# Calculated values for crystals that contain tellurium: longitudinal speed of sound, transverse speed of sound, elastic constant C11 and effective electron mass

For 11 crystals that contain tellurium, the longitudinal speed of sound, transverse speed of sound, elastic constant C11 and effective electron mass were computed with GPAW using LDA. The values are collected in the table below.

| crystal | longitudinal speed of sound (km/s) | transverse speed of sound (km/s) | C11 (GPa) | electron mass (mₑ) |
|---|---|---|---|---|
| K2TeCl6 (Fm-3m) | 3.5 | 1.8 | 34 | 0.425 |
| Tl2TeCl6 (Fm-3m) | 2.8 | 1.4 | 41 | 0.422 |
| CdTe (zinc blende) | 3.3 | 1.6 | 60 | 0.053 |
| MgCd2Te2S (I-4m2) | 3.7 | 1.7 | 77 | 0.118 |
| ZnTe (zinc blende) | 3.9 | 2.1 | 79 | 0.087 |
| LiYTe2 (R-3m) | 3.6 | 2.1 | 80 | 0.346 |
| BeCd2Te2S (I-4m2) | 4.0 | 2.0 | 93 | 0.132 |
| BeTe (zinc blende) | 4.8 | 2.8 | 106 | 0.339 |
| CaAgTeF (P4/nmm) | 4.1 | 2.2 | 116 | 0.220 |
| PbTe (rock salt) | 3.2 | 1.9 | 140 | 0.118 |
| Y2Ni2SiTe (R3m) | 5.2 | 2.9 | 177 | 0.525 |

At the upper end of the elastic constant C11 values stands Y2Ni2SiTe with 177 GPa. The lower end is held by K2TeCl6, with 34 GPa. Crystals with a higher elastic constant C11 tend to have a higher transverse speed of sound as well. A comparison of PbTe with ZnTe runs the other way. With 140 GPa against 79 GPa, the elastic constant C11 of PbTe is higher, while its transverse speed of sound, 1.9 km/s against 2.1 km/s, is lower.